# Band gap, ionisation energy, electron affinity and mean nearest-neighbour distance for a set of films that contain sulfur

Using the unnamed code with PBE, the band gap, ionisation energy, electron affinity and mean nearest-neighbour distance were calculated for 15 films that contain sulfur, and the table below gives the values.

| crystal | crystal structure | film | band gap (eV) | ionisation energy (eV) | electron affinity (eV) | mean nearest-neighbour distance (Å) |
|---|---|---|---|---|---|---|
| Li2S(110) | antifluorite | 10.1 Å | 3.47 | 5.439 | 1.97 | 2.4192 |
| Mg2Hg2SeS3(11-20) | R3m | 4.2 Å | 2.39 | 6.038 | 3.65 | 2.4083 |
| ZnCd3Se2S2(010) | Cm | 4.2 Å | 2.08 | 5.897 | 3.81 | 2.4160 |
| Zn3CdSe2S2(11-20) | P3m1 | 6.0 Å | 2.06 | 5.926 | 3.86 | 2.3821 |
| ZnS(10-10) | P6_3mc | 10.0 Å | 1.91 | 5.851 | 3.94 | 2.2814 |
| Ag2S(100) | Cmcm | 9.2 Å | 1.85 | 5.781 | 3.94 | 2.4220 |
| Zn3Cd2Te2S3(11-20) | R3m | 6.3 Å | 1.70 | 5.509 | 3.81 | 2.4534 |
| CdHgS2(11-20) | R3m | 4.2 Å | 1.60 | 5.793 | 4.19 | 2.4809 |
| CdS(10-10) | wurtzite | 10.9 Å | 1.45 | 5.952 | 4.50 | 2.5040 |
| PbS(001) | rock salt | 18.1 Å | 1.14 | 4.489 | 3.34 | 2.7881 |
| Pb5Se3S2(110) | C2/m | 8.2 Å | 1.06 | 4.680 | 3.62 | 2.7823 |
| Ge2SnTe2S(010) | Cm | 4.2 Å | 1.03 | 4.860 | 3.83 | 2.6600 |
| CdHgTeS(11-20) | R3m | 6.7 Å | 0.99 | 5.428 | 4.44 | 2.6006 |
| Sn2SeS(11-20) | R-3m | 8.4 Å | 0.95 | 4.619 | 3.67 | 2.6969 |
| Nb2S5(100) | C2 | 11.7 Å | 0.71 | 6.299 | 5.59 | 2.2800 |

In most cases, a crystal with a higher ionisation energy has a smaller mean nearest-neighbour distance. Compared with Li2S(110), CdS(10-10) has the higher ionisation energy (5.952 eV against 5.439 eV). Even so, its mean nearest-neighbour distance is larger: 2.5040 Å against 2.4192 Å. Likewise, Mg2Hg2SeS3(11-20) has a higher ionisation energy than ZnS(10-10) (6.038 eV versus 5.851 eV), while its mean nearest-neighbour distance is larger, with 2.4083 Å for Mg2Hg2SeS3(11-20) against 2.2814 Å for ZnS(10-10). At one end of the range lies Nb2S5(100), with an ionisation energy of 6.299 eV. At the other lies PbS(001), with 4.489 eV.